### Calculated elastic constant C12, density and elastic constant C33 of crystals of space group P-31m

Here we consider 14 crystals of space group P-31m and report their elastic constant C12, density and elastic constant C33, which were calculated at the PET-OMat-S level with UPET 0.3.1.

| crystal | C12 (GPa) | density (g/cm³) | C33 (GPa) |
|---|---|---|---|
| FeCo8Ni3 | 112.84 | 8.9 | 329.7 |
| MnAs2O6 | 128.28 | 5.1 | 159.9 |
| Nb6C5N | 160.93 | 7.7 | 522.0 |
| CaCo2O6 | 93.53 | 4.1 | 126.7 |
| In2MoO6 | 130.99 | 6.4 | 233.6 |
| TiW5N6 | 255.71 | 14.4 | 805.3 |
| CaIr2O6 | 114.03 | 7.2 | 86.3 |
| Fe2Ir7 | -8.26 | 19.2 | 430.2 |
| Zr10Ge7 | 76.94 | 7.1 | 191.9 |
| SrPd2O6 | 89.44 | 5.1 | 94.3 |
| CaRh2O6 | 106.50 | 4.9 | 84.1 |
| CdP2O6 | 132.98 | 4.9 | 193.0 |
| SrAs2O6 | 99.95 | 4.7 | 140.0 |
| ZrW5N6 | 247.36 | 14.4 | 778.4 |

- A higher elastic constant C33 generally goes along with a higher density in this set.
- Not every pair follows this pattern. Although CdP2O6 has a higher elastic constant C33 than CaIr2O6, 193.0 GPa versus 86.3 GPa, its density of 4.9 g/cm³ is lower than that of CaIr2O6, which is 7.2 g/cm³.
- In terms of elastic constant C33, the table spans from CaRh2O6, at 84.1 GPa, up to TiW5N6, at 805.3 GPa.